# Calculated density, shear modulus and volume per atom of crystals that contain tin

The 10 crystals that contain tin in the table below were calculated with PET-OMat-S+D3(BJ) in UPET, and for each we give the density, shear modulus and volume per atom.

| crystal | density (g/cm³) | shear modulus (GPa) | volume per atom (Å³) |
|---|---|---|---|
| ZnSnSe2 (R3m) | 5.287 | 15.2 | 26.856 |
| Sn4Se3S5 (Cm) | 5.048 | 20.3 | 23.903 |
| ZrSn3S8 (P2/m) | 4.333 | 22.6 | 22.476 |
| TiSn2S6 (C2/m) | 4.140 | 23.4 | 21.285 |
| PtSnS4 (P3m1) | 6.024 | 27.3 | 20.308 |
| Cd2GeSnP4 (Aem2) | 4.711 | 31.1 | 23.796 |
| SiGe3Sn2N8 (Pm) | 5.326 | 51.7 | 13.261 |
| Na2MoSnO6 (R-3) | 5.023 | 58.4 | 11.791 |
| SnO2 (Pbcn) | 6.859 | 79.2 | 12.163 |
| Si7SnC8 (P3m1) | 3.906 | 159.7 | 10.931 |

The shear modulus is highest for Si7SnC8 (159.7 GPa) and lowest for ZnSnSe2 (15.2 GPa). As a rule, though not a strict one, the shear modulus decreases as the volume per atom increases. One departure concerns Cd2GeSnP4 and TiSn2S6. With 23.796 Å³, Cd2GeSnP4 has a larger volume per atom than TiSn2S6 with 21.285 Å³, but its shear modulus is higher: 31.1 GPa compared with 23.4 GPa. Of the crystals listed, 4 contain sulfur. Their shear modulus averages 23.4 GPa, against 65.9 GPa for the remaining ones.